For 8 crystals of space group Immm we calculated the transverse speed of sound and bulk modulus with MACE-MPA-0, using MACE, and the results are collected in the following table.

| crystal | transverse speed of sound (km/s) | bulk modulus (GPa) |
|---|---|---|
| ZrVB4 | 6.08 | 235.43 |
| Ti2TaRuO8 | 3.70 | 207.60 |
| Y3As2P | 3.22 | 80.50 |
| Sr3Ni2O5 | 3.04 | 75.30 |
| PdRh2 | 2.87 | 216.39 |
| Ce2HfO6 | 2.85 | 198.28 |
| YSc2Sb3 | 2.62 | 62.78 |
| AgAuBi2 | 1.00 | 52.68 |

Crystals with a higher bulk modulus mostly have a higher transverse speed of sound as well. The tendency does not hold everywhere. Compare PdRh2 and Y3As2P: the bulk modulus is 216.39 GPa for PdRh2 and 80.50 GPa for Y3As2P, while the transverse speed of sound is 2.87 km/s for PdRh2 and 3.22 km/s for Y3As2P, so the transverse speed of sound of PdRh2 is lower. Likewise, Ce2HfO6 has a higher bulk modulus than Sr3Ni2O5 (198.28 GPa and 75.30 GPa, respectively), while its transverse speed of sound is lower (2.85 km/s against 3.04 km/s). ZrVB4 has the highest bulk modulus here, 235.43 GPa, while AgAuBi2 has the lowest bulk modulus, 52.68 GPa.